# Calculated outward shift of the neighbours and maximum shift of a host atom for silicon vacancies

I calculated the outward shift of the neighbours and maximum shift of a host atom of 11 silicon vacancies with GFN1-xTB in tblite, and the results are in the table below.

| crystal | crystal structure | defect | mean outward shift of neighbours (Å) | max. shift of a host atom (Å) |
|---|---|---|---|---|
| SiGe3 | P3m1 | Si vacancy (site 1 of 3), cell of 35 atoms | −0.06 | 0.2 |
| Si2GeN4 | Imma | Si vacancy (6-fold site), cell of 27 atoms | 0.43 | 0.7 |
| Si3C | P3m1 | Si vacancy (site 5 of 6), −0.5% biaxial strain in the (0001) plane, cell of 31 atoms | −0.41 | 0.5 |
| Si4Ge5Sn | Imm2 | Si vacancy (site 1 of 2), cell of 29 atoms | −0.56 | 2.1 |
| Si4Sn | Cm | Si vacancy (site 7 of 8), cell of 29 atoms | −0.45 | 1.8 |
| Si5Sn3 | Cmm2 | Si vacancy (site 3 of 3), cell of 31 atoms | −0.36 | 0.9 |
| Si4PbC5 | R3m | Si vacancy (site 2 of 4), cell of 29 atoms | −0.81 | 2.3 |
| Si7Ge8Sn | Cm | Si vacancy (site 5 of 7), cell of 31 atoms | −0.12 | 0.2 |
| Si3Ge | P3m1 | Si vacancy (next to 3 Ge and 1 Si), −1.5% biaxial strain in the (0001) plane, cell of 35 atoms | −0.24 | 0.3 |
| SiGe2 | P3m1 | Si vacancy (site 2 of 2), +4.5% biaxial strain in the (0001) plane, cell of 23 atoms | −0.03 | 0.1 |
| Si8GeSn | R3m | Si vacancy (site 8 of 8), cell of 29 atoms | −0.09 | 0.2 |

The smallest maximum shift of a host atom belongs to the Si vacancy in SiGe2, at 0.1 Å. The largest belongs to the Si vacancy in Si4PbC5, at 2.3 Å. As a rule, a larger maximum shift of a host atom goes with a smaller outward shift of the neighbours in this table, with some exceptions. The Si vacancy in Si2GeN4 and the Si vacancy in Si7Ge8Sn go against this. The maximum shift of a host atom of the Si vacancy in Si2GeN4 is larger (0.7 Å against 0.2 Å), but its outward shift of the neighbours is larger than that of the Si vacancy in Si7Ge8Sn (0.43 Å against −0.12 Å). If you separate the 7 crystals that contain germanium from the others, the mean maximum shift of a host atom comes to 0.5 Å for them and 1.4 Å for the rest.